### Fermi velocity and density of states near the Fermi level across crystals that contain sulfur

The table below collects the Fermi velocity and density of states near the Fermi level for 13 crystals that contain sulfur, computed with WC in FLEUR. These calculations start from structures relaxed earlier with another method, namely r2SCAN. As for the mean atomic mass, that's read straight off the formula rather than computed.

| crystal | structure | mean atomic mass (u) | mean Fermi velocity (×10⁵ m/s) | DOS within 0.2 eV of the Fermi level (states/eV per atom) |
|---|---|---|---|---|
| TiS | WC type | 40 | 2.14 | 0.21 |
| Cd2SeS | P4/mmm | 84 | 3.19 | 0.22 |
| ZnPbSeS | P4/mmm | 96 | 6.93 | 0.22 |
| ZnS | rock salt | 49 | 3.58 | 0.26 |
| HgPbSeS | P4/mmm | 130 | 5.83 | 0.30 |
| ScNbCS | R3m | 45 | 3.10 | 0.31 |
| Al2TeS | P4/mmm | 53 | 8.28 | 0.35 |
| GaS | rock salt | 51 | 8.64 | 0.42 |
| HgS | rock salt | 116 | 5.64 | 0.49 |
| Hg2TeS | P4/mmm | 140 | 6.59 | 0.49 |
| TiS | NiAs type | 40 | 2.72 | 0.64 |
| NiS | NiAs type | 45 | 3.31 | 0.67 |
| VS | WC type | 42 | 3.44 | 0.76 |

As for density of states near the Fermi level and mean atomic mass, I can't see a clear link between them in these numbers. The 3 crystals that contain selenium have a mean density of states near the Fermi level of 0.25 states/eV per atom, and the rest a mean of 0.46 states/eV per atom.